### Maximum atomic spin moments of crystals that contain nickel

The table lists the maximum atomic spin moments of 11 crystals that contain nickel, calculated with PBEsol in CP2K. The mean atomic mass is not a result of the calculations but follows from the formula.

| crystal | max. spin moment of an atom (μB) | mean atomic mass (u) |
|---|---|---|
| Fe2Ni9Pt (Cmmm) | 3.0 | 69.58 |
| MnNiAuGe (F-43m) | 4.1 | 95.81 |
| Mn2Fe3Ni7 (Fmmm) | 3.1 | 57.36 |
| Mg2FeNiF8 (Immm) | 4.0 | 26.26 |
| MnAl2Ni3 (P4/mmm) | 3.6 | 47.50 |
| NiO (R-3m) | 1.4 | 37.35 |
| Sr2NiMoO6 (Fm-3m) | 1.6 | 42.59 |
| Cs2NiO2 (I4/mmm) | 1.1 | 71.30 |
| Hf2CoNi2PtSi4 (Cm) | 0.4 | 84.07 |
| MnNi2Mo (Pmmm) | 2.7 | 67.07 |
| FeCo2Ni (C2/m) | 2.7 | 58.10 |

In this set, the maximum atomic spin moment does not follow the mean atomic mass in any clear way. For the 3 crystals that contain oxygen, the mean maximum atomic spin moment is 1.4 μB, against 3.0 μB for the rest.